**A computational survey of substitution energy and density of states near the Fermi level in point defects in crystals that contain tantalum**

Calculated values of the substitution energy and density of states near the Fermi level are presented for 11 point defects in crystals that contain tantalum. The calculations were carried out with Quantum ESPRESSO 7.5 at the PBE level.

```
crystal   crystal structure                      defect  substitution energy (eV)  DOS within 0.4 eV of the Fermi level (states/eV per atom)
TaNbC2                P-3m1  Bi-doped, cell of 32 atoms                       6.4                                                      0.347
TaNb2N3               P-6m2  Sb-doped, cell of 24 atoms                       5.7                                                      0.155
TaNbRu2              P4/mmm   W-doped, cell of 32 atoms                       1.2                                                      0.866
TaWSi2C4               P3m1   B-doped, cell of 32 atoms                       1.2                                                      0.360
TaC                  P6_3mc   P-doped, cell of 32 atoms                       1.1                                                      0.346
TaNb3C3                 R3m   W-doped, cell of 28 atoms                       1.0                                                      0.389
TaN               NiAs type   C-doped, cell of 36 atoms                       0.8                                                      0.203
TaAlSiC                 R3m  Sb-doped, cell of 28 atoms                       0.6                                                      0.285
Ta                      bcc  In-doped, cell of 32 atoms                       0.5                                                      1.206
Hf2TaWC3                R3m  Zr-doped, cell of 28 atoms                      −0.3                                                      0.444
Ta4C3                   R3m   N-doped, cell of 28 atoms                      −0.6                                                      0.300
```

Across the table, the density of states near the Fermi level spans from 0.155 states/eV per atom in Sb-doped TaNb2N3 up to 1.206 states/eV per atom in In-doped Ta. The density of states near the Fermi level and the substitution energy do not appear to be related in any systematic way here. Despite an almost identical density of states near the Fermi level, at 0.347 states/eV per atom for Bi-doped TaNbC2 and 0.346 states/eV per atom for P-doped TaC, the two crystals differ markedly in substitution energy: 6.4 eV against 1.1 eV. All defects are treated as neutral, and their energies refer to atoms exchanged with the pure elements.